## Calculated density and mean nearest-neighbour distance of crystals of space group C222 that contain silicon

Using UPET and PET-OMat-S, we calculated the density and mean nearest-neighbour distance for 9 crystals of space group C222 that contain silicon, and the table shows the results.

\begin{tabular}{lrr}
\hline
crystal & density (g/cm³) & mean nearest-neighbour distance (Å) \\
\hline
TiSi2O6 & 2.305 & 1.65 \\
Si2GeO6 & 2.786 & 1.64 \\
Ti2VMoSi8 & 4.742 & 2.50 \\
V3Si4As2 & 5.677 & 2.50 \\
Nb2MoSi6 & 5.786 & 2.57 \\
Hf3VSi8 & 7.308 & 2.58 \\
Hf3NbSi8 & 7.462 & 2.60 \\
Ta2CrSi6 & 7.758 & 2.52 \\
Hf3TaSi8 & 8.238 & 2.60 \\
\hline
\end{tabular}

A higher density mostly comes with a larger mean nearest-neighbour distance. Ta2CrSi6 and Hf3VSi8 go against this trend. Ta2CrSi6 has the higher density (7.758 g/cm³ against 7.308 g/cm³), yet its mean nearest-neighbour distance is smaller, at 2.52 Å against 2.58 Å.